## Point defects in crystals that contain oxygen: calculated distance to the site's neighbours and maximum gap near the Fermi level

For 8 point defects in crystals that contain oxygen, the distance to the site's neighbours and maximum gap near the Fermi level were calculated with PBEsol using the unnamed plane-wave code, and the results are given below.

```
crystal,crystal structure,defect,mean distance to neighbours (Å),max. gap near the Fermi level (eV)
BeO,wurtzite,2.78% P,1.976,4.3
Li2O,antifluorite,"P-doped, cell of 48 atoms",2.273,3.1
Al2GaInO6,Cm,"Si-doped, cell of 30 atoms",1.661,2.6
TiO2,I4_1/amd,"Sc-doped, cell of 30 atoms",2.059,2.2
Ta2O5,Cmmm,"Si-doped, cell of 28 atoms",1.719,1.8
Ta3VO10,Pm,10% F,1.988,1.3
Tl2O,–,"F-doped, sheet, cell of 36 atoms",2.643,0.6
Bi2SeO2,I4/mmm,10% Ga,1.900,0.5
```

Of all entries, BeO with 2.78% P has the largest maximum gap near the Fermi level, 4.3 eV, and Bi2SeO2 with 10% Ga the smallest, 0.5 eV. In this table, distance to the site's neighbours and maximum gap near the Fermi level show no clear relation. With 1.976 Å and 1.988 Å, the distance to the site's neighbours of BeO with 2.78% P and Ta3VO10 with 10% F is almost equal. Their maximum gap near the Fermi level differs clearly, 4.3 eV for BeO with 2.78% P and 1.3 eV for Ta3VO10 with 10% F.